We look at the Young's modulus, mean nearest-neighbour distance and minimum direct gap of 11 crystals of two elements. The numbers are calculated, not measured. The method is r2SCAN, and the program is VASP.

| crystal | structure | Young's modulus (GPa) | mean nearest-neighbour distance (Å) | minimum direct gap (eV) |
|---|---|---|---|---|
| Si3Bi4 | P-43m | 53 | 2.73 | 0.38 |
| CuBr | zinc blende | 32 | 2.45 | 0.89 |
| CdTe | wurtzite | 37 | 2.84 | 1.20 |
| GeSe2 | I-42d | 31 | 2.37 | 2.23 |
| MnF2 | rutile | 80 | 2.09 | 3.06 |
| AlN | P6_3/mmc | 342 | 1.90 | 4.09 |
| KBr | rock salt | 22 | 3.30 | 5.07 |
| CaCl2 | fluorite | 40 | 2.90 | 5.39 |
| SiO2 | I-42d | 67 | 1.61 | 6.53 |
| AlN | rock salt | 566 | 2.02 | 6.62 |
| BeO | rock salt | 390 | 1.81 | 9.62 |

AlN (rock salt) has the highest Young's modulus here, 566 GPa. KBr has the lowest, 22 GPa. Crystals with a larger mean nearest-neighbour distance mostly have a lower Young's modulus. This is a tendency, not a strict rule. One exception is CaCl2 against GeSe2. CaCl2 has the larger mean nearest-neighbour distance (2.90 Å against 2.37 Å). Yet its Young's modulus is higher: 40 GPa against 31 GPa. We see the same break with AlN (rock salt) and SiO2. For AlN (rock salt), the mean nearest-neighbour distance is 2.02 Å. For SiO2, it is 1.61 Å. So AlN (rock salt) has the larger mean nearest-neighbour distance of the two. Still, its Young's modulus is higher: 566 GPa for AlN (rock salt) and 67 GPa for SiO2.